In the table, 10 point defects in crystals that contain chlorine are listed together with their maximum gap near the Fermi level and maximum atomic spin moment, obtained from rVV10 calculations performed in the unnamed code.

```
crystal	crystal structure	defect	max. gap near the Fermi level (eV)	max. spin moment of an atom (μB)
BeCl2	Ibam	Se-doped, cell of 30 atoms	4.29	0.362
MgCl2	CdI2 type	Cl vacancy, +1% biaxial strain in the (0001) plane, cell of 71 atoms	3.22	0.042
Hg3Bi2S2Cl8	C2/m	16.7% Pb	2.55	0.107
PaCl5	C2/c	25% Hf	1.94	0.354
ZrI2Cl2	P2/c	Cl vacancy, cell of 29 atoms	1.53	0.346
CrCl3	R-3	Co-doped, cell of 32 atoms	1.24	2.581
MnCl2	R-3m	Se-doped, cell of 36 atoms	0.92	4.331
NiIClO8	R3	N-doped, cell of 33 atoms	0.47	1.501
MoCl3	C2/m	S-doped, cell of 32 atoms	0.46	1.253
Ag2ReCl6	R-3	O interstitial, cell of 37 atoms	0.38	1.688
```

Of the crystals listed, Se-doped BeCl2 has the largest maximum gap near the Fermi level, 4.29 eV, and the O interstitial in Ag2ReCl6 has the smallest maximum gap near the Fermi level, 0.38 eV. When the crystals are compared in pairs, the one with the larger maximum atomic spin moment usually has the smaller maximum gap near the Fermi level. This does not hold for Co-doped CrCl3 compared with S-doped MoCl3. With a larger maximum atomic spin moment, 2.581 μB versus 1.253 μB, Co-doped CrCl3 nonetheless has a larger maximum gap near the Fermi level, 1.24 eV versus 0.46 eV.